# Band gaps for crystals of space group I-42d

Set: 8 crystals of space group I-42d. Quantities: band gaps. Source: rSCAN calculations in VASP. Before these calculations, the geometries were relaxed with PBE. The mean atomic mass was not computed in these runs. It is set by the composition.

<table>
<tr><th>crystal</th><th>mean atomic mass (u)</th><th>band gap (eV)</th></tr>
<tr><td>BeSiN2</td><td>16</td><td>4.182</td></tr>
<tr><td>AgGaS2</td><td>60</td><td>1.249</td></tr>
<tr><td>AlCuO2</td><td>31</td><td>0.000</td></tr>
<tr><td>LiBS2</td><td>20</td><td>2.849</td></tr>
<tr><td>AgBS2</td><td>46</td><td>2.381</td></tr>
<tr><td>LiBO2</td><td>12</td><td>8.028</td></tr>
<tr><td>CuBS2</td><td>35</td><td>2.002</td></tr>
<tr><td>AlCuS2</td><td>39</td><td>2.111</td></tr>
</table>

The band gap spans from 0.000 eV for AlCuO2 to 8.028 eV for LiBO2. In most cases, where the mean atomic mass is higher, the band gap is smaller.

The trend fails for AgBS2 against AlCuO2. Mean atomic mass: 46 u and 31 u. Band gap: 2.381 eV and 0.000 eV. The band gap of AgBS2 is larger despite the higher mean atomic mass. Split the table by whether the crystals contain copper. The 3 that do have a mean band gap of 1.371 eV. The others have 3.738 eV.